Table of lattice parameter a and elastic constant C12 for crystals with the Heusler structure that contain silicon

The calculations used PBEsol as implemented in the unnamed code. They were carried out for 6 crystals with the Heusler structure that contain silicon. The table gives the resulting lattice parameter a and elastic constant C12.

| crystal | a (Å) | C12 (GPa) |
|---|---|---|
| Ru2SiGe | 5.9099 | 145.80 |
| LiIr2Si | 5.7558 | 146.08 |
| ZnNi2Si | 5.6190 | 186.90 |
| VMn2Si | 5.5999 | 173.93 |
| MnCo2Si | 5.5602 | 193.21 |
| LiCo2Si | 5.4010 | 119.18 |

In this table, the elastic constant C12 does not follow the lattice parameter a in any clear way. Sorted by elastic constant C12, the table starts with LiCo2Si at 119.18 GPa. It ends with MnCo2Si at 193.21 GPa.